Calculated lattice parameter b and lattice parameter a of crystals of space group Pmmm that contain sulfur

For 6 crystals of space group Pmmm that contain sulfur, we calculated the lattice parameter b and lattice parameter a with r2SCAN+rVV10 in the unnamed plane-wave code, and the results are collected in the table below. Mean atomic masses were taken from the formulas and are not results of the calculations.

\begin{tabular}{lrrr}
\hline
crystal & b (Å) & mean atomic mass (u) & a (Å) \\
\hline
Cd4Se3S & 5.6020 & 89.83 & 3.958 \\
Sn4Se3S & 5.9424 & 92.98 & 4.196 \\
Pb4Se3S & 6.0959 & 137.22 & 4.306 \\
Sn3Pb3Te5S & 6.3532 & 137.32 & 4.470 \\
Pb2TeS & 6.2869 & 143.51 & 4.373 \\
Pb6Te3SeS2 & 6.3075 & 147.42 & 4.404 \\
\hline
\end{tabular}

The lattice parameter a ranges from 3.958 Å for Cd4Se3S to 4.470 Å for Sn3Pb3Te5S. Without exception, the ranking by lattice parameter a coincides with the ranking by lattice parameter b. Of the crystals in the table, 3 contain tellurium. Their mean lattice parameter a is 4.416 Å, whereas that of the others is 4.153 Å.